**Table of work function and density of states near the Fermi level for films with (10-10) faces**

The calculations used optB88-vdW as implemented in CP2K. They were carried out for 6 films with (10-10) faces. The table gives the resulting work function and density of states near the Fermi level. Each crystal structure was first relaxed with r2SCAN. The present values were calculated afterwards.

```
crystal          crystal structure    film  work function (eV)  DOS within 0.2 eV of the Fermi level (states/eV per atom)
IrRu(10-10)                  P-3m1   7.0 Å                5.49                                                      1.216
Pd6Si2Ge(10-10)              P-62m  22.7 Å                4.74                                                      0.216
HfReSi(10-10)                P-62m   6.0 Å                4.49                                                      0.630
TiPdGe(10-10)                P-62m   7.6 Å                4.38                                                      0.814
HfGaNi(10-10)                P-62m   5.9 Å                4.23                                                      1.053
AgPtBi2(10-10)               P-3m1  11.5 Å                4.22                                                      0.441
```

A crystal's work function gives no clear hint of its density of states near the Fermi level in this set. A similar work function does not imply a similar density of states near the Fermi level. HfGaNi(10-10) has 4.23 eV and AgPtBi2(10-10) has 4.22 eV. The densities of states near the Fermi level are 1.053 states/eV per atom and 0.441 states/eV per atom. The highest density of states near the Fermi level in the table belongs to IrRu(10-10), with 1.216 states/eV per atom. The lowest belongs to Pd6Si2Ge(10-10), with 0.216 states/eV per atom.